## Mean nearest-neighbour distance, formation energy and density calculated for crystals of space group Pm that contain oxygen

Using SevenNet 0.13.0 with SevenNet-l3i5, we computed the mean nearest-neighbour distance, formation energy and density of 13 crystals of space group Pm that contain oxygen. The results are listed in the table.

```
crystal         mean nearest-neighbour distance (Å)  formation energy (eV/atom)  density (g/cm³)
Mg3Zn5O8                                       1.99                       -1.89              4.4
TaNbSb2O10                                     1.95                       -1.92              5.6
Mg2Ge5SnO8                                     1.98                       -1.43              4.9
ZrHfGe2O8                                      1.85                       -2.43              6.3
MgZn7O8                                        2.00                       -1.59              5.1
SrPbS2O6                                       1.77                       -1.74              5.0
LaYAl2O6                                       1.96                       -3.05              5.0
Hf4TeS3O20                                     1.67                       -2.17              4.5
Nb3S2O2                                        2.24                       -1.45              5.1
La2YAlO6                                       2.05                       -3.28              4.7
BaCaHf2O6                                      2.18                       -3.33              7.2
Li4TaNb3Ge4O20                                 1.82                       -2.22              4.5
Zn3CdSO3                                       2.06                       -1.10              5.2
```

Of all the crystals in the table, Zn3CdSO3 had the highest formation energy (-1.10 eV/atom), and BaCaHf2O6 had the lowest formation energy (-3.33 eV/atom). I looked for a link between mean nearest-neighbour distance and formation energy but found none that was clear in these data. La2YAlO6 (2.05 Å) and Zn3CdSO3 (2.06 Å) were nearly matched in mean nearest-neighbour distance, but not in formation energy, where La2YAlO6 had -3.28 eV/atom and Zn3CdSO3 had -1.10 eV/atom. The mean formation energy was -1.53 eV/atom for the 3 crystals that contain zinc and -2.30 eV/atom for the remaining ones.